The density, formation energy and mean nearest-neighbour distance of 8 crystals of space group P2/c were computed in the unnamed plane-wave code at the r2SCAN level and are listed here.

```
crystal    density (g/cm³)  formation energy (eV/atom)  mean nearest-neighbour distance (Å)
NbNiO4               5.809                       −2.07                                 1.89
ZnMoO4               5.724                       −1.98                                 1.85
TaInO4               8.234                       −2.63                                 1.96
NbInO4               6.218                       −2.51                                 1.95
AlGaCu2O4            5.747                       −1.89                                 1.88
TaNb2In             10.210                        0.17                                 2.81
SnSiO3               4.854                       −2.28                                 1.73
NiWSe4               8.036                       −0.22                                 2.42
```

In most pairs, the crystal with the higher density also has the larger mean nearest-neighbour distance. The tendency fails for TaInO4 and NiWSe4. Although TaInO4 has the higher density, 8.234 g/cm³ against 8.036 g/cm³, its mean nearest-neighbour distance of 1.96 Å is smaller than the 2.42 Å of NiWSe4.